Mean nearest-neighbour distance and formation energy of crystals that contain silicon

VASP was used to calculate the mean nearest-neighbour distance and formation energy of 11 crystals that contain silicon with PBE, and the results were entered in the table.

```
crystal,structure,mean nearest-neighbour distance (Å),formation energy (eV/atom)
ZrTaSiGe,Pmmm,2.67,-0.3449
LaNiSi2,Cmcm,2.55,-0.8182
MgZnSi2N4,Pc,1.83,-0.9887
TiSi2Ge4Sn,P-42m,2.47,0.1947
Li6Si2B,P-62m,2.47,0.0459
SiSb12O20,I23,1.97,-1.4253
HfSi5Ge6,Cm,2.44,0.1630
HfNbVSi6,P2,2.55,-0.4833
SiP2O7,P6_3/m,1.56,-2.3087
Mg2SiSn2O8,C2/m,1.93,-2.0702
Ni2SiO4,spinel,1.79,-1.5268
```

No crystal in the table exceeded ZrTaSiGe in mean nearest-neighbour distance, which came to 2.67 Å, and none fell below SiP2O7, at 1.56 Å. Crystals with a higher formation energy tended to have a larger mean nearest-neighbour distance as well. The tendency did not hold for HfSi5Ge6 and LaNiSi2. With a higher formation energy (0.1630 eV/atom against −0.8182 eV/atom), HfSi5Ge6 nevertheless had the smaller mean nearest-neighbour distance of the two (2.44 Å against 2.55 Å).